Calculations with PBE in FLEUR MaX-R8.1 give the degree of spin polarisation near the Fermi level and Fermi velocity of 8 crystals of two elements, collected in the table below. Before these calculations, the crystal structures had been relaxed with PBEsol. The mean atomic mass is not a result of the calculations. It follows directly from the chemical formula.

| crystal | structure | degree of spin polarisation (%) | mean atomic mass (u) | mean Fermi velocity (×10⁵ m/s) |
|---|---|---|---|---|
| FeMo2 | CdI2 type | 18.82 | 82.58 | 4.78 |
| GdPt3 | Cu3Au type | 2.53 | 185.62 | 4.17 |
| MoP | zinc blende | 20.87 | 63.46 | 2.64 |
| MnW3 | R-3m | 38.94 | 151.61 | 4.51 |
| CoPt | NiAs type | 64.31 | 127.01 | 3.68 |
| MnZn3 | Cu3Au type | 16.18 | 62.77 | 4.84 |
| FeNi | I4_1/amd | 64.91 | 57.27 | 2.62 |
| FeCo3 | Pmmm | 56.17 | 58.16 | 3.17 |

- By and large, the higher the degree of spin polarisation near the Fermi level, the lower the Fermi velocity.
- The tendency has exceptions, among them FeMo2 and GdPt3. Although the degree of spin polarisation near the Fermi level of FeMo2 is higher, at 18.82 % against 2.53 %, its Fermi velocity is higher: 4.78 ×10⁵ m/s against 4.17 ×10⁵ m/s.
- Take CoPt and FeNi. Their degrees of spin polarisation near the Fermi level almost coincide at 64.31 % and 64.91 %, but their Fermi velocities, 3.68 ×10⁵ m/s and 2.62 ×10⁵ m/s, are clearly apart.